In this example, VASP 6.6.1 and PBEsol were used to calculate the degree of spin polarisation near the Fermi level and volume per atom for 8 crystals of space group P4/mmm, and the results are collected in the table below.

```
crystal    degree of spin polarisation (%)  volume per atom (Å³)
NdV2PbO5                              58.4                11.905
AlNi6Pt                               54.0                11.271
Sr2HfFeO6                             84.9                12.167
Mn6ZnGaC2                             41.8                10.790
CoNi3                                 78.3                10.522
TaCrC2                                46.5                10.019
Mn4Ga5Ni                              27.0                12.582
VMn2FeO6                              58.2                10.120
```

Looking down the column, Mn4Ga5Ni has the largest volume per atom in the table (12.582 Å³), while TaCrC2 has the smallest (10.019 Å³). In this set of crystals, the degree of spin polarisation near the Fermi level does not tell us much about the volume per atom. The two show no clear connection.